Maximum gap near the Fermi level and maximum atomic spin moment for a set of point defects in crystals that contain oxygen

For 10 point defects in crystals that contain oxygen, the table gives maximum gap near the Fermi level and maximum atomic spin moment as calculated with r2SCAN in the unnamed code.

```
crystal,crystal structure,defect,max. gap near the Fermi level (eV),max. spin moment of an atom (μB)
CrFeO3,R-3,"Cr vacancy, cell of 39 atoms",0.47,3.814
BiFeO3,R3c,"Cu-doped, cell of 40 atoms",0.74,3.877
LuVO4,I4_1/amd,"V vacancy, cell of 35 atoms",1.48,1.086
Sr2NiTeO6,I4/m,"La-doped, cell of 50 atoms",1.59,1.576
Ca2Nb2O7,Fd-3m,"Na-doped, cell of 44 atoms",2.09,0.418
ScAlO3,R3c,12.5% Pb,2.15,0.139
SiO2,P4_12_12,12.5% Fe,2.45,3.084
MgZnO2,C2/m,"Mg vacancy, cell of 47 atoms",2.94,0.135
LaVO4,P2_1/c,"W-doped, cell of 24 atoms",2.97,0.702
LuAl2GaO6,R3,"Al vacancy (site 2 of 2), cell of 39 atoms",4.19,0.402
```

In most cases, the crystals with the larger maximum gap near the Fermi level have the smaller maximum atomic spin moment. Compare W-doped LaVO4 with ScAlO3 with 12.5% Pb: maximum gap near the Fermi level 2.97 eV against 2.15 eV, maximum atomic spin moment 0.702 μB against 0.139 μB. The maximum gap near the Fermi level of W-doped LaVO4 is larger, and still its maximum atomic spin moment is larger. The largest maximum gap near the Fermi level in the table belongs to the Al vacancy in LuAl2GaO6, 4.19 eV, the smallest to the Cr vacancy in CrFeO3, 0.47 eV.